For 14 crystals of four elements, maximum zone-centre phonon frequency without LO shift, elastic constant C33 and transverse speed of sound were calculated with PBEsol, using the unnamed plane-wave code. The table gives the results.

\begin{tabular}{lrrr}
\hline
crystal & max. phonon at Γ, no LO shift (cm⁻¹) & C33 (GPa) & transverse speed of sound (km/s) \\
\hline
In3AgAs2Se2 (P-4m2) & 219.27 & 70.04 & 1.832 \\
Mg2TiGeSe6 (R3) & 267.24 & 86.71 & 1.997 \\
Ga4CdBi4S (R3m) & 301.87 & 83.26 & 1.781 \\
Mg2AlAuTe4 (I-42m) & 302.30 & 57.50 & 1.664 \\
Mg2Zn5Te6S (R3m) & 310.00 & 89.38 & 1.910 \\
Zn3HgSe2S2 (P3m1) & 327.64 & 122.34 & 2.097 \\
SrCdSn2P4 (I-4) & 342.96 & 41.76 & 1.501 \\
MgCu3Se2S2 (P3m1) & 361.54 & 124.25 & 1.794 \\
Zr2Ta2CN (P3m1) & 614.79 & 365.72 & 2.463 \\
Sc3GaInN5 (R3m) & 641.81 & 398.72 & 4.360 \\
Nb2VCN2 (P-6m2) & 694.71 & 833.18 & 5.080 \\
Ba2VInO6 (P4/mmm) & 732.91 & 233.77 & 3.511 \\
NaLaSn2O6 (P4/mmm) & 759.77 & 295.27 & 3.575 \\
Zn2GaPN4 (I-4) & 865.01 & 276.37 & 4.299 \\
\hline
\end{tabular}

The maximum zone-centre phonon frequency without LO shift ranges from 219.27 cm⁻¹ for In3AgAs2Se2 to 865.01 cm⁻¹ for Zn2GaPN4. As a rule, where the maximum zone-centre phonon frequency without LO shift is higher, the elastic constant C33 is higher too. Against the trend, SrCdSn2P4 has a higher maximum zone-centre phonon frequency without LO shift than Mg2TiGeSe6, 342.96 cm⁻¹ against 267.24 cm⁻¹, and an elastic constant C33 that is lower, 41.76 GPa against 86.71 GPa. Of the crystals listed, 4 contain nitrogen. For them the maximum zone-centre phonon frequency without LO shift averages 704.08 cm⁻¹. The remaining crystals average 392.55 cm⁻¹.

Such calculations leave open whether all of these crystals can be made. Some of them exist only on paper.